The table collects PET-OMat-S results from UPET 0.3.1 for the bulk modulus, Young's modulus and volume per atom of 9 crystals that contain hydrogen.

| crystal | structure | bulk modulus (GPa) | Young's modulus (GPa) | volume per atom (Å³) |
|---|---|---|---|---|
| CaMg3H8 | Immm | 43.8 | 53.21 | 11.51 |
| Sr4H4BrCl3 | I4mm | 35.9 | 55.14 | 20.61 |
| AlGaH6 | Imma | 29.1 | 64.69 | 12.20 |
| Al3GaH12 | R-3m | 31.2 | 68.73 | 11.93 |
| KNbH3 | cubic perovskite | 53.8 | 92.85 | 13.35 |
| CaMgHN | C2 | 68.9 | 122.25 | 13.37 |
| ZrHfV4H8 | I-4 | 159.8 | 163.68 | 8.29 |
| MnMoH | P3m1 | 196.9 | 177.55 | 9.61 |
| Co3NiH4 | Pm-3m | 206.3 | 206.56 | 6.36 |

With 206.56 GPa, Co3NiH4 tops the table in Young's modulus, and CaMg3H8 comes last with 53.21 GPa. The bulk modulus mostly increases along with the Young's modulus: a higher Young's modulus usually comes with a higher bulk modulus. Compared with CaMg3H8, AlGaH6 has a higher Young's modulus (64.69 GPa against 53.21 GPa) but a lower bulk modulus (29.1 GPa against 43.8 GPa), contrary to the trend.